In this section I turn to 9 crystals that contain arsenic. Their volume per atom, shear modulus and transverse speed of sound, as listed below, come from calculations with PET-OMat-S that I carried out in UPET.

| crystal | volume per atom (Å³) | shear modulus (GPa) | transverse speed of sound (km/s) |
|---|---|---|---|
| Al3Ga3Sb4As2 (Cm) | 27.8 | 30 | 2.565 |
| AlB3Bi2As2 (Cm) | 19.7 | 45 | 2.625 |
| Al2SbAs (Pmc2_1) | 26.7 | 32 | 2.872 |
| Al4As3P (R3m) | 22.8 | 41 | 3.519 |
| Ga2AgAsSe2 (I-4m2) | 25.2 | 23 | 2.082 |
| Al2Ga3SbAs3P (Cm) | 24.3 | 38 | 2.929 |
| Al2Ga2SbAs3 (R3m) | 25.2 | 35 | 2.816 |
| Al3In2Sb3As2 (Cm) | 29.5 | 26 | 2.365 |
| Al2SbAs (Pca2_1) | 26.6 | 32 | 2.881 |

By and large, shear modulus and transverse speed of sound move in the same direction in this table. I note an exception in AlB3Bi2As2 and Al2SbAs (Pca2_1). Although AlB3Bi2As2 has a higher shear modulus (45 GPa) than Al2SbAs (Pca2_1) (32 GPa), its transverse speed of sound of 2.625 km/s is lower than the 2.881 km/s found for Al2SbAs (Pca2_1). The highest transverse speed of sound in the table belongs to Al4As3P and the lowest to Ga2AgAsSe2.